Maximum gap near the Fermi level, distance to the site's neighbours, change in volume per atom and substitution energy computed for antimony-doped crystals

For 12 antimony-doped crystals, maximum gap near the Fermi level, distance to the site's neighbours, change in volume per atom and substitution energy were calculated with PBE+D3(BJ) using VASP. The results are given below.

| crystal | crystal structure | defect | max. gap near the Fermi level (eV) | mean distance to neighbours (Å) | change in volume (%) | substitution energy (eV) |
|---|---|---|---|---|---|---|
| W4TeSe7 | P3m1 | Sb-doped, cell of 48 atoms | 0.75 | 2.748 | 0.40 | 2.042 |
| HfS2 | CdI2 type | Sb-doped, +3% biaxial strain in the (0001) plane, cell of 27 atoms | 1.05 | 2.637 | -0.98 | 4.484 |
| Al2Cu2Bi2S3Cl8 | P6_3/m | Sb-doped, cell of 34 atoms | 1.16 | 2.607 | -0.58 | 0.389 |
| MoSe2 | P6_3/mmc | Sb-doped, cell of 24 atoms | 0.56 | 2.748 | 0.32 | 1.885 |
| WTeSe | P6_3mc | Sb-doped, cell of 24 atoms | 0.45 | 2.718 | 0.46 | 1.898 |
| SnS2 | CdI2 type | Sb-doped, −2.4% biaxial strain in the (0001) plane, cell of 27 atoms | 0.45 | 2.601 | -0.04 | 1.085 |
| Al3AsP2 | P3m1 | Sb-doped, cell of 48 atoms | 1.35 | 2.572 | 1.55 | 1.442 |
| WMo2Se3S3 | Cm | Sb-doped, cell of 27 atoms | 0.59 | 2.733 | 0.32 | 1.819 |
| WMoSe2S2 | Pm | Sb-doped, cell of 24 atoms | 0.64 | 2.743 | 0.67 | 1.912 |
| GaInSeS | R3m | Sb-doped, cell of 28 atoms | 0.45 | 2.621 | 0.73 | 1.708 |
| W3MoSe5S3 | P3m1 | Sb-doped, cell of 36 atoms | 0.50 | 2.753 | 0.56 | 2.116 |
| MoSeS | Pm | Sb-doped, cell of 24 atoms | 0.38 | 2.726 | 0.33 | 1.882 |

From these data, no systematic connection between distance to the site's neighbours and maximum gap near the Fermi level can be stated.